Longitudinal speed of sound, Poisson's ratio and transverse speed of sound of crystals that contain rhodium

Here we compare 17 crystals that contain rhodium by their longitudinal speed of sound, Poisson's ratio and transverse speed of sound. Every value comes from a PBEsol calculation in the unnamed code.

| crystal | structure | longitudinal speed of sound (km/s) | Poisson's ratio | transverse speed of sound (km/s) |
|---|---|---|---|---|
| RhRu | P4/mmm | 6.833 | 0.242 | 4.0 |
| TiCo3Rh3Mo | P4mm | 6.754 | 0.260 | 3.8 |
| PtRhMo2 | Pmm2 | 6.140 | 0.265 | 3.5 |
| RhMo | P4/mmm | 6.648 | 0.272 | 3.7 |
| V2CrRh5 | Amm2 | 6.395 | 0.280 | 3.5 |
| PdRh2 | Immm | 5.854 | 0.297 | 3.1 |
| TaAlCoRh | P4mm | 5.644 | 0.300 | 3.0 |
| TiAl2Rh | P4/mmm | 6.524 | 0.309 | 3.4 |
| RhIrMo6 | Pm-3 | 6.081 | 0.332 | 3.0 |
| GaRh5P | P4/mmm | 5.895 | 0.333 | 3.0 |
| TiAlCoRh | P4mm | 6.292 | 0.338 | 3.1 |
| LuMnRh2 | Heusler | 4.512 | 0.340 | 2.2 |
| Pt2RhIr | P3m1 | 4.802 | 0.341 | 2.4 |
| Cu2AgRh | P3m1 | 4.955 | 0.345 | 2.4 |
| NbGaRhRu | P4mm | 5.645 | 0.349 | 2.7 |
| Cu6PtRh | P-6m2 | 4.712 | 0.389 | 2.0 |
| AlCuRh | half-Heusler | 4.714 | 0.479 | 0.9 |

Sort the crystals by transverse speed of sound, and their Poisson's ratios mostly run the other way. The trend does not hold for NbGaRhRu and LuMnRh2. The transverse speed of sound of NbGaRhRu (2.7 km/s) exceeds that of LuMnRh2 (2.2 km/s), while the Poisson's ratio of NbGaRhRu (0.349) is higher than the 0.340 of LuMnRh2. The Poisson's ratio ranges from 0.242 for RhRu up to 0.479 for AlCuRh.